**The surface energy, density of states near the Fermi level and work function of films with (100) faces that contain nickel**

The table below lists the surface energy, density of states near the Fermi level and work function of 7 films with (100) faces that contain nickel, all calculated with PBEsol in VASP 6.6.1.

```
crystal          crystal structure    film  surface energy (J/m²)  DOS within 0.2 eV of the Fermi level (states/eV per atom)  work function (eV)
NiB(100)                      Cmcm   8.7 Å                    2.7                                                        0.4               5.037
Be3Ni(100)                  I4/mmm   6.3 Å                    2.6                                                        0.4               4.758
TaNi3(100)                    Pmmn   4.2 Å                    2.5                                                        0.7               4.968
AlGaNi4Re2(100)               C2/m   3.5 Å                    2.5                                                        1.4               4.757
Al3NiRu(100)                  I4mm   9.2 Å                    2.5                                                        0.5               4.136
Al5Ni2(100)                   C2/m  13.3 Å                    1.2                                                        0.4               4.052
BaNiS2(100)                 P4/nmm   8.7 Å                    0.7                                                        0.7               3.995
```

The largest work function in the table belongs to NiB(100) (5.037 eV), the smallest to BaNiS2(100) (3.995 eV). On the whole, the surface energy is higher where the work function is larger. This is a tendency, not a strict law. Exceptions exist, and TaNi3(100) and Be3Ni(100) provide one. Although TaNi3(100) has the larger work function of the two, 4.968 eV against 4.758 eV, its surface energy of 2.5 J/m² is lower than that of Be3Ni(100), 2.6 J/m².